Distance to the site's neighbours, change in volume per atom and density of states near the Fermi level of point defects in crystals that contain selenium

These are calculated values, not measured ones: distance to the site's neighbours, change in volume per atom and density of states near the Fermi level for 12 point defects in crystals that contain selenium, computed with PBE+D3(BJ) using the unnamed code.

\begin{tabular}{lrrrrr}
\hline
crystal & crystal structure & defect & mean distance to neighbours (Å) & change in volume (\%) & DOS within 0.4 eV of the Fermi level (states/eV per atom) \\
\hline
Pt3Se4S2 & P-3m1 & Bi-doped, cell of 36 atoms & 2.784 & 3.42 & 0.23 \\
PtSeS & C2/m & 8.33\% Sb & 2.626 & 2.95 & 0.21 \\
NbMoSe2S2 & P-6m2 & 12.5\% Bi & 2.869 & 2.35 & 0.50 \\
ScVSe2S2 & P3m1 & Br-doped, cell of 24 atoms & 2.579 & 1.71 & 0.48 \\
Pt2Se3S & P3m1 & 16.7\% Sb & 2.618 & 1.40 & 0.28 \\
NbSnSeS3 & P3m1 & W-doped, cell of 24 atoms & 2.491 & 0.42 & 0.32 \\
W2Te3Se & Pm & 6.25\% Nb & 2.815 & 0.08 & 0.30 \\
ReMoSe2S2 & Cm & P-doped, cell of 24 atoms & 2.438 & -0.45 & 0.33 \\
Ti4Te3Se3S2 & P3m1 & Br-doped, cell of 36 atoms & 2.641 & -0.54 & 0.60 \\
NbWTe2Se2 & P-6m2 & 12.5\% Sb & 2.906 & -0.64 & 0.44 \\
NbWSe4 & P-6m2 & 6.25\% Cl & 2.483 & -1.74 & 0.38 \\
HfTiSe2S2 & P2/m & 25\% As & 2.625 & -2.66 & 0.30 \\
\hline
\end{tabular}

The distance to the site's neighbours ranges from 2.438 Å for P-doped ReMoSe2S2 up to 2.906 Å for NbWTe2Se2 with 12.5% Sb. For this set, knowing the distance to the site's neighbours tells you little about the change in volume per atom. A close match in distance to the site's neighbours does not mean a close change in volume per atom. PtSeS with 8.33% Sb and HfTiSe2S2 with 25% As have 2.626 Å and 2.625 Å, but 2.95 % and -2.66 %.